The density and volume per atom shown here were calculated for 15 crystals that contain germanium with UPET at the PET-OMat-S level. Mean atomic masses are taken from the formulas, not from the calculations.

| crystal | density (g/cm³) | mean atomic mass (u) | volume per atom (Å³) |
|---|---|---|---|
| MgSi2GeP4 (I-4) | 2.744 | 34.63 | 21.0 |
| Ca2CuGe (Amm2) | 3.598 | 54.08 | 25.0 |
| Si4Ge9Sn3 (P3m1) | 4.632 | 70.13 | 25.1 |
| Ge5Te3SeS (Cm) | 5.443 | 85.70 | 26.1 |
| ZrTi3Si2Ge2 (Pmm2) | 5.518 | 54.53 | 16.4 |
| GeSb2Te4 (I-4m2) | 6.043 | 118.08 | 32.4 |
| TiNbSiGe (Pmmn) | 6.251 | 60.37 | 16.0 |
| TaSiGe2 (P-4m2) | 6.299 | 88.57 | 23.4 |
| TiPdGe (P4/nmm) | 7.808 | 75.64 | 16.1 |
| ZnAg2Ge (F-43m) | 8.341 | 88.44 | 17.6 |
| TiTaSiGe (Pmmn) | 8.567 | 82.38 | 16.0 |
| Zr2NiPtGe2 (P-4m2) | 8.713 | 96.91 | 18.5 |
| FeRhGe (P-62m) | 9.032 | 77.13 | 14.2 |
| Co2PdPtGe4 (Pm) | 9.786 | 88.74 | 15.1 |
| CoAuGe2 (Pmn2_1) | 10.394 | 100.29 | 16.0 |

A higher density tends to come with a smaller volume per atom. GeSb2Te4 and MgSi2GeP4 go against this. GeSb2Te4 has the higher density (6.043 g/cm³ against 2.744 g/cm³), yet its volume per atom, 32.4 Å³, is larger than that of MgSi2GeP4, 21.0 Å³. Although the atoms of GeSb2Te4 take up more room than those of MgSi2GeP4, GeSb2Te4 is denser. The reason is its higher mean atomic mass, 118.08 u compared with 34.63 u. Density is mean atomic mass divided by volume per atom, so the heavier atoms outweigh the larger volume. The tendency likewise fails for Zr2NiPtGe2 and TiNbSiGe. With 8.713 g/cm³ against 6.251 g/cm³, Zr2NiPtGe2 has the higher density, while its volume per atom (18.5 Å³) is larger than that of TiNbSiGe (16.0 Å³). Density is mean atomic mass over volume per atom. For Zr2NiPtGe2, the mean atomic mass is 96.91 u, against 60.37 u for TiNbSiGe. This is why Zr2NiPtGe2 is the denser of the two, even though its atoms take up more room.